A table of elastic constant C33, shear modulus, minimum optical phonon frequency and lattice parameter a for crystals of space group P-3m1 that contain nitrogen

The table lists elastic constant C33, shear modulus, minimum optical phonon frequency and lattice parameter a for 10 crystals of space group P-3m1 that contain nitrogen. All values were obtained from MACE-MPA-0 calculations in MACE 0.3.16.

```
crystal   C33 (GPa)  shear modulus (GPa)  min. optical phonon at Γ (cm⁻¹)  a (Å)
YGa2N3        368.0                39.38                          −147.98  3.222
Ti4In2CN      282.2                81.41                            62.81  3.124
HfCrN2        385.7                83.95                           107.91  3.075
ZrNb2CN2      374.4               110.82                            85.15  3.234
Zr2VN3        356.8               112.59                           111.54  3.179
HfNb2CN2      386.8               122.02                            76.70  3.213
Nb2VCN2       383.4               132.86                            87.84  3.124
TiNb2CN2      449.4               136.36                            71.39  3.137
Ti4CN3        542.3               159.46                           100.58  3.001
Hf3CN2        455.2               163.78                            63.73  3.226
```

Where the shear modulus is higher, the elastic constant C33 is usually higher too. An exception is Zr2VN3, whose shear modulus of 112.59 GPa exceeds that of HfCrN2 (83.95 GPa), yet whose elastic constant C33 (356.8 GPa) is lower than that of HfCrN2 (385.7 GPa). Across the set, elastic constant C33 spans 282.2 GPa (Ti4In2CN) to 542.3 GPa (Ti4CN3).

Any negative frequency in this table represents an imaginary phonon mode. Such modes indicate that the structure is unstable in its present form. Calculations of this kind do not show whether all of these crystals can be made, and some exist only on paper.